Table of band gap, effective electron mass, effective hole mass and density for crystals of space group C2/m that contain oxygen

This table gives band gap, effective electron mass, effective hole mass and density for 10 crystals of space group C2/m that contain oxygen. Calculations done in the unnamed plane-wave code at the PBE level.

| crystal | band gap (eV) | electron mass (mₑ) | hole mass (mₑ) | density (g/cm³) |
|---|---|---|---|---|
| Zn6GeO7 | 0.9 | 0.329 | 1.1 | 6.417 |
| NaBiO2 | 1.6 | 0.514 | 4.7 | 6.063 |
| LiAu7O4 | 0.4 | 1.733 | 0.3 | 11.529 |
| ZrZnO3 | 3.3 | 0.439 | 0.9 | 4.966 |
| TlAu7O4 | 0.7 | 0.898 | 0.4 | 11.540 |
| Mg4Cd3O7 | 0.9 | 0.225 | 1.3 | 5.650 |
| InAg3Bi2O6 | 1.5 | 0.503 | 1.6 | 7.466 |
| MgGeO3 | 2.7 | 0.342 | 3.0 | 4.257 |
| Pb2SO5 | 3.2 | 0.592 | 2.0 | 6.566 |
| Sc2Si2O7 | 4.3 | 2.065 | 3.3 | 3.306 |

The density of TlAu7O4 is the highest here, 11.540 g/cm³. That of Sc2Si2O7 is the lowest, 3.306 g/cm³. As band gap goes up, density mostly goes down. A few rows do not fit. One case that does not fit: Pb2SO5 against Mg4Cd3O7. The band gap of Pb2SO5 is larger (3.2 eV against 0.9 eV). Its density is higher (6.566 g/cm³ against 5.650 g/cm³).

Band gaps here come from PBE. They are usually smaller than measured values.